# Calculated ionisation energy, electron affinity and band gap of films with (010) faces

Listed below are the ionisation energy, electron affinity and band gap of 11 films with (010) faces, as calculated with HISS in the unnamed plane-wave code. The calculations were carried out on structures that had already been relaxed with HSE06.

```
crystal          crystal structure    film  ionisation energy (eV)  electron affinity (eV)  band gap (eV)
Mg2CdSeS2(010)              Cmc2_1  10.7 Å                     7.1                    3.33          3.813
CdSiN2(010)                 Pna2_1  13.3 Å                     6.6                    3.27          3.318
Sc2TeS2(010)                  Immm  10.1 Å                     6.3                    3.75          2.513
Ga2In2Te5S(010)                 Cm   8.3 Å                     6.2                    3.85          2.345
SrS3(010)                     Aea2   8.1 Å                     6.0                    2.97          3.050
Ag2GeTeS2(010)                Imm2  11.9 Å                     5.8                    4.35          1.490
CaO2(010)                     C2/c   7.1 Å                     5.7                    1.13          4.598
Ba3MoO6(010)                  C2/m   6.0 Å                     5.6                    1.46          4.141
Pb7Se2S5(010)                 C2/m   8.5 Å                     4.9                    3.71          1.214
SrCa4O5(010)                  C2/m   6.8 Å                     4.9                    1.01          3.852
Ba2ZnAsN(010)               P2_1/m   8.3 Å                     3.3                    1.80          1.525
```

In most cases, the band gap is smaller where the electron affinity is larger. One deviation is seen for Mg2CdSeS2(010) compared with Ba2ZnAsN(010): the electron affinity is larger for Mg2CdSeS2(010) (3.33 eV) than for Ba2ZnAsN(010) (1.80 eV), whereas the band gap of Mg2CdSeS2(010) (3.813 eV) is larger than that of Ba2ZnAsN(010) (1.525 eV). A mean band gap of 4.197 eV is obtained for the 3 crystals that contain oxygen, and one of 2.409 eV for the rest. Values of the band gap range from 1.214 eV for Pb7Se2S5(010) to 4.598 eV for CaO2(010).